Calculated values of lattice parameter a and band gap are given for 13 crystals of space group R-3c that contain carbon. The calculations used PBEsol in VASP 6.6.1.

| crystal | a (Å) | band gap (eV) |
|---|---|---|
| CaSe3C | 6.4648 | 1.0 |
| ZnSe3C | 6.0496 | 0.0 |
| FeSe3C | 5.7578 | 0.0 |
| ZnCS3 | 5.7125 | 0.5 |
| Zr3C | 5.6741 | 0.0 |
| BaCO3 | 5.3850 | 4.3 |
| FeCS3 | 5.3360 | 0.0 |
| SrCO3 | 5.2057 | 4.7 |
| Pd3C | 5.0185 | 0.0 |
| CdCO3 | 4.9602 | 2.8 |
| ZnCO3 | 4.6651 | 3.6 |
| Ni3C | 4.5335 | 0.0 |
| Co3C | 4.4423 | 0.0 |

Of all the entries, CaSe3C has the largest lattice parameter a, at 6.4648 Å. The smallest lattice parameter a, 4.4423 Å, is found for Co3C. No clear link between the lattice parameter a and the band gap appears in these data. A similar lattice parameter a does not mean a similar band gap. For BaCO3 and FeCS3 the lattice parameter a is 5.3850 Å and 5.3360 Å, but the band gap is 4.3 eV and 0.0 eV. The 3 crystals that contain selenium have a mean lattice parameter a of 6.0907 Å, against 5.0933 Å for the others.